Calculations with SevenNet-l3i5 in SevenNet 0.13.0 gave the formation energy, density and volume per atom of the 9 crystals of space group Pm listed here. Unlike the other columns, the mean atomic mass was obtained from the formula alone.

```json
[
  {"crystal": "Ga8As3P5", "formation energy (eV/atom)": -0.3816, "mean atomic mass (u)": 58.6, "density (g/cm³)": 4.457, "volume per atom (Å³)": 21.826},
  {"crystal": "YSc4AlIn2N8", "formation energy (eV/atom)": -1.1964, "mean atomic mass (u)": 39.8, "density (g/cm³)": 5.502, "volume per atom (Å³)": 12.023},
  {"crystal": "Ti2Ni3PtSi2", "formation energy (eV/atom)": -0.7190, "mean atomic mass (u)": 65.4, "density (g/cm³)": 8.338, "volume per atom (Å³)": 13.021},
  {"crystal": "CoNiPd2Si4", "formation energy (eV/atom)": -0.5046, "mean atomic mass (u)": 55.4, "density (g/cm³)": 6.763, "volume per atom (Å³)": 13.590},
  {"crystal": "Ni8Si7Ge", "formation energy (eV/atom)": -0.4904, "mean atomic mass (u)": 46.2, "density (g/cm³)": 6.211, "volume per atom (Å³)": 12.345},
  {"crystal": "Al5GaSbAs5", "formation energy (eV/atom)": -0.4079, "mean atomic mass (u)": 58.4, "density (g/cm³)": 3.909, "volume per atom (Å³)": 24.816},
  {"crystal": "Ni3PdSi2Ge2", "formation energy (eV/atom)": -0.4273, "mean atomic mass (u)": 60.5, "density (g/cm³)": 7.354, "volume per atom (Å³)": 13.658},
  {"crystal": "Mn2Co4WMoP4", "formation energy (eV/atom)": -0.6149, "mean atomic mass (u)": 62.4, "density (g/cm³)": 8.833, "volume per atom (Å³)": 11.739},
  {"crystal": "Ga4In2Sb5P", "formation energy (eV/atom)": -0.1557, "mean atomic mass (u)": 95.7, "density (g/cm³)": 5.277, "volume per atom (Å³)": 30.113}
]
```

Volume per atom and density tended to move in opposite directions: where the volume per atom was larger, the density was mostly lower. One exception was Ni3PdSi2Ge2: its volume per atom was larger than that of YSc4AlIn2N8 (13.658 Å³ against 12.023 Å³), yet its density was higher (7.354 g/cm³ against 5.502 g/cm³). Ni3PdSi2Ge2 had more room per atom than YSc4AlIn2N8, yet it was denser. The reason was the mean atomic mass, which was 60.5 u for Ni3PdSi2Ge2 and 39.8 u for YSc4AlIn2N8.